A comparison of density of states near the Fermi level and formation energy in crystals of space group Pmm2 that contain nitrogen

Listed below are the density of states near the Fermi level and formation energy of 8 crystals of space group Pmm2 that contain nitrogen, as obtained from calculations at the r2SCAN level with GPAW 26.7.0. The column for mean atomic mass is derived from the chemical formulae rather than from the calculations.

| crystal | DOS within 0.2 eV of the Fermi level (states/eV per atom) | mean atomic mass (u) | formation energy (eV/atom) |
|---|---|---|---|
| In4SbAs2N | 0.1 | 93 | −0.096 |
| NbW3C2N2 | 0.2 | 87 | −0.490 |
| TaNbW2C2N2 | 0.1 | 87 | −0.751 |
| TaWMo2N4 | 0.5 | 77 | −0.588 |
| ZrNbW2N4 | 0.2 | 76 | −0.903 |
| TaNb3CN3 | 0.5 | 64 | −1.014 |
| Zr2HfVN4 | 0.3 | 58 | −1.754 |
| Zr2HfSiN4 | 0.2 | 56 | −1.283 |

The formation energy ranges from −1.754 eV/atom for Zr2HfVN4 to −0.096 eV/atom for In4SbAs2N. Crystals with a higher mean atomic mass tend to have a higher formation energy as well, although the trend is not without exceptions.

One departure from the trend concerns TaNbW2C2N2 and TaWMo2N4. With 87 u against 77 u, TaNbW2C2N2 has the higher mean atomic mass, but its formation energy (−0.751 eV/atom) is lower than that of TaWMo2N4 (−0.588 eV/atom). Averaged over the 3 crystals that contain zirconium, the formation energy is −1.313 eV/atom. The remaining crystals average −0.588 eV/atom.